The maximum zone-centre phonon frequency without LO shift and density of states near the Fermi level of 12 crystals that contain phosphorus were calculated with PBEsol by means of Quantum ESPRESSO. The values are reported in the table below.

<table>
<tr><th>crystal</th><th>structure</th><th>max. phonon at Γ, no LO shift (cm⁻¹)</th><th>DOS within 0.2 eV of the Fermi level (states/eV per atom)</th></tr>
<tr><td>B4PN3</td><td>Cm</td><td>1080.4</td><td>0.184</td></tr>
<tr><td>AlBPN</td><td>R3m</td><td>858.9</td><td>0.273</td></tr>
<tr><td>InBSbP</td><td>Pmm2</td><td>763.4</td><td>0.435</td></tr>
<tr><td>InBP2</td><td>R3m</td><td>718.9</td><td>0.098</td></tr>
<tr><td>MoP2</td><td>C2/m</td><td>479.0</td><td>0.223</td></tr>
<tr><td>Li2InPTe</td><td>P4/mmm</td><td>446.9</td><td>0.254</td></tr>
<tr><td>WP</td><td>WC type</td><td>409.4</td><td>0.377</td></tr>
<tr><td>InPt5P</td><td>P4/mmm</td><td>348.0</td><td>0.180</td></tr>
<tr><td>GaSb2AsP2</td><td>I-4m2</td><td>338.1</td><td>0.242</td></tr>
<tr><td>NbP</td><td>rock salt</td><td>303.3</td><td>0.707</td></tr>
<tr><td>YP</td><td>rock salt</td><td>257.2</td><td>0.114</td></tr>
<tr><td>InP</td><td>rock salt</td><td>174.3</td><td>0.529</td></tr>
</table>

The density of states near the Fermi level ranges from 0.098 states/eV per atom for InBP2 to 0.707 states/eV per atom for NbP. The values of the density of states near the Fermi level are scattered without apparent order when they are set against the maximum zone-centre phonon frequency without LO shift.